Summary of Poisson's ratio and lattice parameter a for crystals of space group R-3m

Using GPAW with PBE+D3(BJ), we calculated the Poisson's ratio and lattice parameter a of 13 crystals of space group R-3m. The table summarizes the values.

```
crystal  Poisson's ratio  a (Å)
CdCl2             0.2969  3.848
CdBr2             0.2922  3.994
CdI2              0.2794  4.242
MgCl2             0.2632  3.617
In2S3             0.2613  3.804
MgI2              0.2532  4.124
GaS               0.2472  3.616
Bi2Se3            0.2443  4.141
Bi2Te3            0.2424  4.380
Sb2S3             0.2257  3.877
Sb                0.2233  4.314
As                0.1900  3.790
MoS2              0.1672  3.132
```

At the upper end of the Poisson's ratio values is CdCl2, with 0.2969. At the lower end is MoS2, with 0.1672. No consistent pattern links the lattice parameter a to the Poisson's ratio here. For CdCl2 0.2969, CdBr2 0.2922, CdI2 0.2794, where a single element moves down its group, the Poisson's ratio goes down at each step.